Crystals that contain nitrogen: band gaps

Here you will find calculated values of the band gaps for 8 crystals that contain nitrogen. The calculations were done with SCAN in VASP 6.6.1. The geometries were not relaxed with the method used for the values here, but with r2SCAN+D3(BJ). The mean atomic mass depends only on the formula and is listed for reference, not as a calculated result.

```
crystal,structure,mean atomic mass (u),band gap (eV)
NbNCl,Pmn2_1,47.5,0.00
GaB5N6,P-62m,17.3,4.36
H6C6Br3N,P2_1/m,20.7,3.75
GaB3PN3,Pmm2,21.9,1.81
ZrHf2TiBr4N4,Fmm2,72.6,1.74
NbBrN,Pmn2_1,62.3,0.00
AlB3PN3,Pmm2,16.6,1.82
InB3PN3,Pmm2,27.5,0.43
```

In most cases, a crystal whose mean atomic mass is higher has a band gap that is smaller, although there are exceptions. ZrHf2TiBr4N4 and NbNCl go against this tendency. The mean atomic mass of ZrHf2TiBr4N4 (72.6 u) is higher than that of NbNCl (47.5 u), yet its band gap (1.74 eV) is larger than the band gap of NbNCl (0.00 eV).

Not every crystal here is known to be makeable. Calculations like these cannot settle that, and some of the crystals exist only on paper.